For 10 crystals that contain molybdenum we calculated the density, volume per atom and effective electron mass with PBE+D3(BJ) in GPAW. The values are set out in the following table.

```
crystal      structure  density (g/cm³)  volume per atom (Å³)  electron mass (mₑ)
WMoTe2SeS       Pmn2_1              8.4                  21.3                 0.4
WMoTe2Se2         P3m1              8.8                  21.8                 0.5
MoSnTeO8          P3m1              4.4                  16.3                 0.5
W3MoSe6S2         P3m1              8.6                  19.1                 0.5
Mo4Te3Se2S3         Pm              6.9                  20.5                 0.5
W3MoSeS7          P3m1              7.5                  17.6                 0.6
MoS2               R3m              5.2                  17.2                 0.6
W3MoSe2S6         P3m1              7.7                  17.9                 0.7
Ta2Mo2O11         R-3m              5.2                  15.6                 0.7
TaVMo2O11          R3m              4.5                  14.9                 0.8
```

The data suggest that the density is generally higher for crystals with a larger volume per atom. Compare Mo4Te3Se2S3 with W3MoSe2S6: volume per atom 20.5 Å³ against 17.9 Å³, density 6.9 g/cm³ against 7.7 g/cm³. Here the larger volume per atom comes with a lower density, contrary to the tendency.

For reference, density is mean atomic mass over volume per atom. Taking u and Å³, the quotient times 1.6605 is the density in g/cm³. Splitting the table, the 6 crystals that contain selenium give a mean density of 8.0 g/cm³ and the others 4.8 g/cm³.